# Mean nearest-neighbour distance and surface energy in a set of films with (110) faces

This table covers mean nearest-neighbour distance and surface energy for 13 films with (110) faces. The numbers come from calculations. They were run in VASP 6.6.1 with PBEsol.

```
crystal,crystal structure,film,mean nearest-neighbour distance (Å),surface energy (J/m²)
InSb(110),Cmcm,13.0 Å,2.9523,0.64
PbTe(110),rock salt,13.6 Å,3.0653,0.35
AlPt(110),P4/mmm,9.0 Å,2.5910,1.06
CoPt(110),P4/mmm,5.6 Å,2.5839,2.63
TiO2(110),C2/m,3.6 Å,1.8148,0.59
NiRu(110),P4/mmm,9.1 Å,2.4974,2.91
InP(110),zinc blende,18.7 Å,2.5323,0.68
NbGaO4(110),C2/m,7.2 Å,1.8366,0.63
TiFe(110),CsCl type,16.5 Å,2.4754,2.81
Ti2CN(110),P4/mmm,8.5 Å,2.0574,1.60
HfC(110),rock salt,8.1 Å,2.2313,3.91
HfCu(110),CsCl type,9.0 Å,2.6367,1.88
HfTaC2(110),P4/mmm,4.5 Å,2.1944,2.06
```

The surface energy and the mean nearest-neighbour distance show no clear relation in this table. Among these crystals, HfC(110) has the highest surface energy. PbTe(110) has the lowest one.